For 6 films that contain tellurium, the ionisation energy and band gap below were calculated with PBE in CP2K. Structures: relaxed with r2SCAN before the calculations reported here.

| crystal | crystal structure | film | ionisation energy (eV) | band gap (eV) |
|---|---|---|---|---|
| GaIn3Te4(100) | I-42m | 12.4 Å | 4.918 | 0.29 |
| Hg3Te2Se(100) | I-4m2 | 9.0 Å | 4.949 | 0.60 |
| Ge2SnTe2Se(11-20) | P3m1 | 4.2 Å | 4.883 | 0.90 |
| Cd2HgTeS2(11-20) | P3m1 | 6.4 Å | 5.397 | 1.46 |
| ZnCdTe2(010) | Cm | 11.1 Å | 5.180 | 1.48 |
| Hg5Te2S3(11-20) | R3m | 4.4 Å | 5.197 | 1.60 |

The largest band gap belongs to Hg5Te2S3(11-20), at 1.60 eV, and the smallest band gap to GaIn3Te4(100), at 0.29 eV. As a tendency, the ionisation energy is higher where the band gap is larger. The tendency does not hold for Ge2SnTe2Se(11-20) against GaIn3Te4(100). With a band gap of 0.90 eV against 0.29 eV, Ge2SnTe2Se(11-20) still has an ionisation energy of 4.883 eV, which is lower than the 4.918 eV of GaIn3Te4(100).